We calculated the band gaps of 7 crystals of two elements using HSE06 as implemented in Quantum ESPRESSO 7.5. The table below collects the values. Before these calculations, the crystal structures had been relaxed with r2SCAN. Unlike the other columns, the mean atomic mass required no calculation beyond the formula.

```
crystal            band gap (eV)  mean atomic mass (u)
BeO (zinc blende)            8.7                 12.51
CaCl2 (rutile)               6.8                 36.99
CaCl2 (fluorite)             6.3                 36.99
BeS (zinc blende)            4.2                 20.54
TiO2 (Pbcn)                  4.1                 26.62
FeS2 (Pnnm)                  2.2                 39.99
PtO2 (Pnnm)                  2.0                 75.69
```

At one end of the range was BeO, with a band gap of 8.7 eV. At the other was PtO2, with 2.0 eV. The band gap and the mean atomic mass tended to move in opposite directions in this table. One exception was CaCl2 (rutile) compared with BeS. Its band gap was larger, at 6.8 eV versus 4.2 eV, but its mean atomic mass, at 36.99 u, was higher than the 20.54 u of BeS.